**Table of density of states near the Fermi level and maximum atomic spin moment for films with (001) faces**

Calculations with PBE in VASP 6.6.1 gave the density of states near the Fermi level and maximum atomic spin moment listed here for 12 films with (001) faces.

| crystal | crystal structure | film | DOS within 0.2 eV of the Fermi level (states/eV per atom) | max. spin moment of an atom (μB) |
|---|---|---|---|---|
| GdN(001) | rock salt | 15.0 Å | 0.016 | 6.804 |
| Fe(001) | bcc | 18.4 Å | 1.065 | 2.942 |
| Fe3Ni2(001) | C2/m | 5.5 Å | 1.086 | 2.755 |
| Ti2FeS4(001) | C2/m | 15.8 Å | 0.650 | 2.666 |
| Fe2N(001) | Pbcn | 7.1 Å | 1.025 | 2.307 |
| MnFe2(001) | Fmmm | 6.0 Å | 1.373 | 2.250 |
| FeGe(001) | P2_13 | 9.3 Å | 0.874 | 2.092 |
| FeSb2(001) | Pnnm | 5.0 Å | 0.745 | 1.998 |
| CoRh2(001) | – | 12 Å, Co at the surface | 1.448 | 1.995 |
| VO2(001) | P4_2/mnm | 7.1 Å | 0.452 | 0.990 |
| NiPd(001) | Pmmn | 10.8 Å | 1.664 | 0.862 |
| CrSi(001) | P2_13 | 4.6 Å | 0.633 | 0.000 |

We saw no clear link between the maximum atomic spin moment and the density of states near the Fermi level of these crystals. The maximum atomic spin moment ranged from 0.000 μB for CrSi(001) to 6.804 μB for GdN(001). FeSb2(001) (1.998 μB) and CoRh2(001) (1.995 μB) were close in maximum atomic spin moment but far apart in density of states near the Fermi level, at 0.745 states/eV per atom and 1.448 states/eV per atom.